We calculated the volume per atom and density of states near the Fermi level of 9 crystals of space group Imm2 with PBEsol, using VASP 6.6.1, and collect the values below.

\begin{tabular}{lrr}
\hline
crystal & volume per atom (Å³) & DOS within 0.2 eV of the Fermi level (states/eV per atom) \\
\hline
TiTaVN3 & 9.499 & 0.56 \\
Ta2W2CN3 & 10.443 & 0.26 \\
ZrHfMoN3 & 11.520 & 0.39 \\
Si3C & 14.691 & 0.16 \\
Nb2SnS & 17.966 & 0.42 \\
In2B3As5 & 18.447 & 0.04 \\
NbCd2C2 & 18.595 & 0.49 \\
Al2B3Sb5 & 21.896 & 0.05 \\
La2AgSi2Pb & 24.436 & 0.51 \\
\hline
\end{tabular}

The density of states near the Fermi level spans from 0.04 states/eV per atom for In2B3As5 to 0.56 states/eV per atom for TiTaVN3. Sorting the crystals by density of states near the Fermi level gives no recognizable pattern in the volume per atom.